### Elastic constant C33 and minimum optical phonon frequency of crystals that contain niobium

Values of elastic constant C33 and minimum optical phonon frequency for 12 crystals that contain niobium are given below. They were calculated with SevenNet at the SevenNet-0 level.

```
crystal    structure  C33 (GPa)  min. optical phonon at Γ (cm⁻¹)
Li2NbVO6         R-3      198.3                             -219
Nb2S5         I4/mmm       62.5                              -93
NbCr2CN2        P3m1      520.2                               10
NbSiC         P4/nmm      442.4                               41
Nb2W3         I4/mmm      293.4                               42
Nb6PC5         P-31m      346.6                               46
TiNbInC       P6_3mc      215.8                               51
Na2TaNbS6         R3       62.0                               58
NbCr2C3        P-3m1      329.7                               70
NbCrS2O10         P4       64.6                               82
HfTiNbN3        P3m1      348.3                               96
Ti2NbN3        P-3m1      321.9                              104
```

Ti2NbN3 and Li2NbVO6 mark the two ends of the minimum optical phonon frequency range. The value is 104 cm⁻¹ for Ti2NbN3 and -219 cm⁻¹ for Li2NbVO6. No clear link between the minimum optical phonon frequency and the elastic constant C33 is seen here. The 3 crystals that contain titanium have a mean minimum optical phonon frequency of 84 cm⁻¹. The others have a mean of 4 cm⁻¹. The table lists phonon frequencies. A negative entry marks an imaginary frequency. Such a frequency shows that the structure is not stable in this form.